Calculated electron affinity, minimum direct gap and ionisation energy for films that contain oxygen

This memo reports electron affinity, minimum direct gap and ionisation energy for 9 films that contain oxygen. All values come from PBEsol calculations in SIESTA 5.4.2. These calculations use structures previously relaxed with LDA.

```json
[
  {"crystal": "ZrSiO4(110)", "crystal structure": "I4_1/amd", "film": "7.0 Å", "electron affinity (eV)": 3.422, "minimum direct gap (eV)": 4.36, "ionisation energy (eV)": 7.661},
  {"crystal": "LaTaO4(001)", "crystal structure": "P2_1/c", "film": "3.8 Å", "electron affinity (eV)": 1.553, "minimum direct gap (eV)": 4.32, "ionisation energy (eV)": 5.828},
  {"crystal": "YTaO4(010)", "crystal structure": "P2/c", "film": "10.7 Å", "electron affinity (eV)": 3.246, "minimum direct gap (eV)": 4.30, "ionisation energy (eV)": 7.443},
  {"crystal": "KScO2(11-20)", "crystal structure": "R-3m", "film": "7.9 Å", "electron affinity (eV)": 0.361, "minimum direct gap (eV)": 3.11, "ionisation energy (eV)": 3.469},
  {"crystal": "LaYSc2O6(010)", "crystal structure": "Cm", "film": "6.8 Å", "electron affinity (eV)": 1.192, "minimum direct gap (eV)": 3.07, "ionisation energy (eV)": 4.215},
  {"crystal": "LiNbO3(11-20)", "crystal structure": "R3c", "film": "10.1 Å", "electron affinity (eV)": 3.836, "minimum direct gap (eV)": 3.05, "ionisation energy (eV)": 6.888},
  {"crystal": "Al2O3(001)", "crystal structure": "C2/m", "film": "21.7 Å", "electron affinity (eV)": 3.674, "minimum direct gap (eV)": 3.00, "ionisation energy (eV)": 6.676},
  {"crystal": "NaNbO3(11-20)", "crystal structure": "R3c", "film": "8.1 Å", "electron affinity (eV)": 4.157, "minimum direct gap (eV)": 2.86, "ionisation energy (eV)": 6.936},
  {"crystal": "ScInO3(11-20)", "crystal structure": "R-3", "film": "10.7 Å", "electron affinity (eV)": 4.030, "minimum direct gap (eV)": 2.43, "ionisation energy (eV)": 6.410}
]
```

In general, where the minimum direct gap is larger, the electron affinity is smaller. Compare ZrSiO4(110) and KScO2(11-20). The minimum direct gap of ZrSiO4(110) is larger, 4.36 eV against 3.11 eV, yet its electron affinity of 3.422 eV is larger than the 0.361 eV of KScO2(11-20). The pair of YTaO4(010) and LaYSc2O6(010) likewise runs against the trend. Although YTaO4(010) has a larger minimum direct gap (4.30 eV, against 3.07 eV), its electron affinity is larger, at 3.246 eV compared with 1.192 eV for LaYSc2O6(010). Similar minimum direct gaps, 4.32 eV for LaTaO4(001) and 4.30 eV for YTaO4(010), go with distinct electron affinities, 1.553 eV and 3.246 eV.